For 6 crystals of space group R-3m, the maximum atomic spin moment, Fermi velocity and density of states near the Fermi level were calculated with AM05 using Quantum ESPRESSO 7.5, and the results are given below. These calculations start from structures relaxed with another method, PBE. Mean atomic masses are taken from the formulas, while all other values are calculated.

```
crystal  max. spin moment of an atom (μB)  mean Fermi velocity (×10⁵ m/s)  mean atomic mass (u)  DOS within 0.2 eV of the Fermi level (states/eV per atom)
MnNi                                  0.3                             2.7                 56.82                                                        1.7
FeNi                                  2.5                             3.6                 57.27                                                        0.9
Co3Cu                                 1.7                             3.0                 60.09                                                        1.0
Co3Rh                                 1.9                             3.0                 69.93                                                        1.2
Co3Pd                                 1.9                             2.9                 70.80                                                        1.1
Co3Ir                                 1.8                             2.9                 92.25                                                        1.2
```

The maximum atomic spin moment ranges from 0.3 μB for MnNi to 2.5 μB for FeNi. As a tendency, the Fermi velocity grows with the maximum atomic spin moment across these crystals. The tendency does not hold for Co3Pd and Co3Cu. With 1.9 μB against 1.7 μB, Co3Pd leads in maximum atomic spin moment, while its Fermi velocity of 2.9 ×10⁵ m/s is lower than the 3.0 ×10⁵ m/s of Co3Cu.